# Table of ionisation energy, band gap and electron affinity for films that contain antimony

Below are 11 films that contain antimony with their ionisation energy, band gap and electron affinity. All values were calculated with PBEsol using GPAW. Before these calculations, each structure was relaxed with r2SCAN.

<table>
<tr><th>crystal</th><th>crystal structure</th><th>film</th><th>ionisation energy (eV)</th><th>band gap (eV)</th><th>electron affinity (eV)</th></tr>
<tr><td>Ga3InSb2As2(11-20)</td><td>P3m1</td><td>10.7 Å</td><td>4.6</td><td>0.67</td><td>4.0</td></tr>
<tr><td>Ga2In2SbAs3(010)</td><td>Cm</td><td>4.2 Å</td><td>5.1</td><td>1.51</td><td>3.5</td></tr>
<tr><td>Al2SbP(11-20)</td><td>R3m</td><td>16.6 Å</td><td>4.8</td><td>0.46</td><td>4.3</td></tr>
<tr><td>AlGa2Sb2As(11-20)</td><td>P3m1</td><td>4.2 Å</td><td>5.0</td><td>1.44</td><td>3.6</td></tr>
<tr><td>KCdSb(100)</td><td>P4/nmm</td><td>4.8 Å</td><td>2.9</td><td>0.50</td><td>2.4</td></tr>
<tr><td>Al2GaSb3(010)</td><td>Imm2</td><td>13.1 Å</td><td>4.6</td><td>0.61</td><td>4.0</td></tr>
<tr><td>Al3SbPN(010)</td><td>Cm</td><td>7.3 Å</td><td>4.9</td><td>1.07</td><td>3.8</td></tr>
<tr><td>In2SbAs(11-20)</td><td>R3m</td><td>4.5 Å</td><td>4.9</td><td>1.35</td><td>3.5</td></tr>
<tr><td>Na3Sb(0001)</td><td>P6_3/mmc</td><td>9.5 Å</td><td>2.8</td><td>0.60</td><td>2.2</td></tr>
<tr><td>Ga4Sb3As(010)</td><td>Cm</td><td>10.6 Å</td><td>4.5</td><td>0.53</td><td>4.0</td></tr>
<tr><td>ZnSnSb2(110)</td><td>I-42d</td><td>4.4 Å</td><td>4.7</td><td>0.56</td><td>4.2</td></tr>
</table>

Of all entries, Ga2In2SbAs3(010) has the largest band gap, at 1.51 eV, and Al2SbP(11-20) the smallest, at 0.46 eV. The tendency is clear but not strict: a larger band gap usually means a higher ionisation energy. Na3Sb(0001) goes against this: its band gap is larger than that of Al2SbP(11-20) (0.60 eV against 0.46 eV), yet its ionisation energy is lower (2.8 eV against 4.8 eV). Al2GaSb3(010) (band gap 0.61 eV) and Na3Sb(0001) (band gap 0.60 eV) are close in band gap but differ clearly in ionisation energy, 4.6 eV against 2.8 eV. Mean band gap: 1.10 eV for the 5 crystals that contain arsenic, 0.63 eV for the rest.